Computed densities of states near the Fermi level for a set of crystals that contain tin

The following table holds results for 12 crystals that contain tin, namely their densities of states near the Fermi level. These were computed with PBE+D3(BJ) in CP2K 2026.2. Unlike the other columns, the mean atomic mass needs no calculation, since it is fixed by the formula alone.

```
crystal            DOS within 0.2 eV of the Fermi level (states/eV per atom)  mean atomic mass (u)
Cu2SnP2Cl2 (Fmm2)                                                       0.34                 54.09
CuSn3O4 (P4mm)                                                          0.03                 60.46
CdSnO2 (Amm2)                                                           0.05                 65.78
CdSn3O4 (P4mm)                                                          0.07                 66.57
SnP (WC type)                                                           0.39                 74.84
Ag2Sn3 (P-3m1)                                                          0.43                114.37
In2AgSn2 (I4mm)                                                         0.45                114.99
LuGaSn (Imma)                                                           0.49                121.13
SnTe2 (P6_3mc)                                                          0.50                124.64
LaSn2 (Cmmm)                                                            0.49                125.44
CuAgAu2Sn2 (Immm)                                                       0.34                133.80
InAuSn (I4mm)                                                           0.48                143.50
```

The density of states near the Fermi level mostly follows the mean atomic mass, so that a higher mean atomic mass tends to come with a higher density of states near the Fermi level. One exception is CuAgAu2Sn2 compared with In2AgSn2: its mean atomic mass is higher, 133.80 u against 114.99 u, but its density of states near the Fermi level of 0.34 states/eV per atom is lower than the 0.45 states/eV per atom of In2AgSn2. Another case that does not follow the tendency is InAuSn compared with SnTe2. With 143.50 u, InAuSn has the higher mean atomic mass of the two, against 124.64 u for SnTe2, but its density of states near the Fermi level of 0.48 states/eV per atom is lower than the 0.50 states/eV per atom found for SnTe2.